Listed here are 9 films that contain phosphorus together with their electron affinity, ionisation energy and minimum direct gap. The values come from PBEsol calculations run in SIESTA. Before these calculations, all structures were relaxed with r2SCAN.

<table>
<tr><th>crystal</th><th>crystal structure</th><th>film</th><th>electron affinity (eV)</th><th>ionisation energy (eV)</th><th>minimum direct gap (eV)</th></tr>
<tr><td>AlGaAsP(010)</td><td>Cm</td><td>11.8 Å</td><td>4.2</td><td>5.19</td><td>1.5</td></tr>
<tr><td>Al2In2P3N(11-20)</td><td>P3m1</td><td>9.6 Å</td><td>4.3</td><td>5.17</td><td>0.8</td></tr>
<tr><td>AlInSbP(11-20)</td><td>R3m</td><td>8.5 Å</td><td>3.9</td><td>5.00</td><td>1.2</td></tr>
<tr><td>Ga2PN(11-20)</td><td>P3m1</td><td>3.5 Å</td><td>3.1</td><td>5.34</td><td>2.2</td></tr>
<tr><td>GaInP2(11-20)</td><td>R3m</td><td>6.0 Å</td><td>4.7</td><td>5.23</td><td>0.7</td></tr>
<tr><td>BP(10-10)</td><td>wurtzite</td><td>16.5 Å</td><td>4.5</td><td>4.90</td><td>1.3</td></tr>
<tr><td>AlGa2As2P(010)</td><td>Cm</td><td>5.9 Å</td><td>4.9</td><td>5.25</td><td>0.7</td></tr>
<tr><td>AlGaIn2P4(010)</td><td>Cm</td><td>8.0 Å</td><td>4.0</td><td>5.34</td><td>1.6</td></tr>
<tr><td>Al5As3P2(100)</td><td>I-4m2</td><td>5.9 Å</td><td>5.0</td><td>5.28</td><td>0.5</td></tr>
</table>

Crystals with a larger electron affinity tend to have a smaller minimum direct gap. The trend does not hold for AlGaAsP(010) and AlInSbP(11-20). Although AlGaAsP(010) has a larger electron affinity (4.2 eV versus 3.9 eV), its minimum direct gap is larger, at 1.5 eV compared with 1.2 eV. Of the crystals listed, 3 contain arsenic. Their mean electron affinity is 4.7 eV, compared with 4.1 eV for the others. Among these crystals, Al5As3P2(100) has the largest electron affinity (5.0 eV) and Ga2PN(11-20) the smallest (3.1 eV).